We calculated the distance to the site's neighbours and substitution energy of 9 point defects in crystals that contain copper with PET-OMat-S, using UPET, and collect the results here.

\begin{tabular}{lrrrr}
\hline
crystal & crystal structure & defect & mean distance to neighbours (Å) & substitution energy (eV) \\
\hline
Al3In2CuO8 & Cm & Ga-doped, cell of 28 atoms & 2.059 & -0.6 \\
La2CuO4 & Cmce & Ag-doped, cell of 28 atoms & 2.143 & 1.6 \\
FeCu2SnS4 & Fmm2 & Ge-doped, cell of 32 atoms & 2.332 & 0.1 \\
Cu2ZnSnSe4 & I-42m & V-doped, cell of 32 atoms & 2.403 & -0.1 \\
Cu2ZnSnS4 & I-42m & As-doped, cell of 32 atoms & 2.434 & 1.2 \\
CuSe2 & Pa-3 & Ni-doped, cell of 24 atoms & 2.468 & -0.5 \\
ZrCuSi2 & P4/nmm & Li-doped, cell of 32 atoms & 2.532 & 0.1 \\
GaCu2Bi & P-6m2 & Sb-doped, cell of 32 atoms & 2.639 & -0.4 \\
Al4CoCu2Ir & Cmm2 & Fe-doped, cell of 32 atoms & 2.658 & 0.8 \\
\hline
\end{tabular}

The substitution energy and the distance to the site's neighbours do not show any clear connection across these crystals. In this table, Fe-doped Al4CoCu2Ir has the largest distance to the site's neighbours, at 2.658 Å, and Ga-doped Al3In2CuO8 the smallest, at 2.059 Å.

Defects are taken as neutral, and atoms removed or added are exchanged with the pure elements.